# Calculated mean nearest-neighbour distance and density for crystals that contain thallium

Take 13 crystals that contain thallium. Their mean nearest-neighbour distance and density were worked out with PBE in GPAW, and that is what the table shows.

| crystal | structure | mean nearest-neighbour distance (Å) | density (g/cm³) |
|---|---|---|---|
| Y2InTl5 | I4/mmm | 3.3516 | 10.22 |
| TlCuPb2O5 | P4/mmm | 2.1853 | 9.77 |
| TlSe | rock salt | 3.0312 | 8.45 |
| KTl2Bi | Heusler | 3.5305 | 8.05 |
| Tl2HCl | P4/mbm | 2.7566 | 7.23 |
| Ba2TlCuO5 | P4/mmm | 2.2387 | 7.19 |
| Tl2SnF6 | P-3m1 | 2.2231 | 6.49 |
| CaTl2Si2 | P4mm | 2.8691 | 5.59 |
| AlTlAsP | R3m | 2.5164 | 5.44 |
| InTlCu2S4 | I-4 | 2.3884 | 5.31 |
| CsTlI3 | Fm-3m | 3.3798 | 4.80 |
| Cs2GaTlCl3F3 | R3m | 2.6105 | 4.40 |
| Mg10GaTl | C2 | 3.0922 | 3.19 |

In this table the density and the mean nearest-neighbour distance don't show any clear relation to each other. Of all the crystals here, the density is highest for Y2InTl5 (10.22 g/cm³) and lowest for Mg10GaTl (3.19 g/cm³). Keep in mind that the calculations say nothing about whether each crystal can be made, and some of these exist only on paper.